The following table covers 13 crystals that contain hafnium and gives their elastic constant C12 and volume per atom as calculated with MACE-MPA-0 in MACE.

| crystal | structure | C12 (GPa) | volume per atom (Å³) |
|---|---|---|---|
| HfGeO4 | I4_1md | 20 | 11.218 |
| Ba2Hf2Te3Se3 | P-6m2 | 31 | 32.437 |
| HfCrN2 | P-3m1 | 37 | 10.678 |
| HfTi2Pb3O9 | P4mm | 83 | 14.417 |
| HfGeO4 | I-4m2 | 93 | 12.614 |
| ZrHfN2O | I4mm | 126 | 17.837 |
| Zr2HfNbO8 | I-42m | 134 | 11.452 |
| HfSiC2 | P3m1 | 136 | 13.205 |
| HfTa2NbCo6Ge2 | P3m1 | 136 | 13.376 |
| ZrHfSiC | P4/mmm | 154 | 16.227 |
| Hf2VN3 | P-3m1 | 176 | 10.724 |
| Mg2ZrHfO6 | P4/mmm | 189 | 13.778 |
| Ca3HfAs2C | P-6m2 | 278 | 25.132 |

These results do not tie the elastic constant C12 to the volume per atom in any consistent way. HfCrN2 and Hf2VN3 have nearly the same volume per atom, 10.678 Å³ and 10.724 Å³, but clearly different elastic constants C12, 37 GPa and 176 GPa. Crystals that contain carbon, 3 in all, average 189 GPa in elastic constant C12, against 102 GPa for the remainder. At 278 GPa, the elastic constant C12 of Ca3HfAs2C is the highest in the set. HfGeO4 (I4_1md) has the lowest, 20 GPa.